For this part of the report, 11 crystals of two elements were calculated with PET-OMat-S in UPET, and their density, bulk modulus and Young's modulus are given in the table.

| crystal | structure | density (g/cm³) | bulk modulus (GPa) | Young's modulus (GPa) |
|---|---|---|---|---|
| Ru6W | I4/mmm | 13.231 | 285.97 | 367 |
| MoAs | NiAs type | 8.714 | 170.11 | 243 |
| GaCo | CsCl type | 8.918 | 171.05 | 157 |
| NiAg | R-3m | 9.731 | 133.67 | 134 |
| NaNi2 | cubic Laves | 5.521 | 84.48 | 124 |
| YSb | rock salt | 5.849 | 59.10 | 80 |
| Zr2Ta3 | R-3m | 12.170 | 133.29 | 50 |
| LiMg2 | P-6m2 | 1.425 | 26.86 | 40 |
| PdSe2 | Pa-3 | 7.086 | 77.06 | 35 |
| CdAu | CsCl type | 13.173 | 87.02 | 32 |
| GePb2 | P-3m1 | 7.367 | 30.78 | 30 |

The highest density in the table was found for Ru6W, at 13.231 g/cm³, while the lowest density was that of LiMg2, at 1.425 g/cm³. I found that a higher density usually went together with a higher bulk modulus.

An exception to this was CdAu: its density (13.173 g/cm³) was higher than that of MoAs (8.714 g/cm³), but its bulk modulus (87.02 GPa) was lower than that of MoAs (170.11 GPa). GePb2 and NaNi2 likewise went against the tendency. In our results GePb2 showed the higher density (7.367 g/cm³ versus 5.521 g/cm³) together with a lower bulk modulus (30.78 GPa versus 84.48 GPa). Ru6W and CdAu had almost the same density (13.231 g/cm³ and 13.173 g/cm³), but their bulk modulus differed clearly, at 285.97 GPa and 87.02 GPa.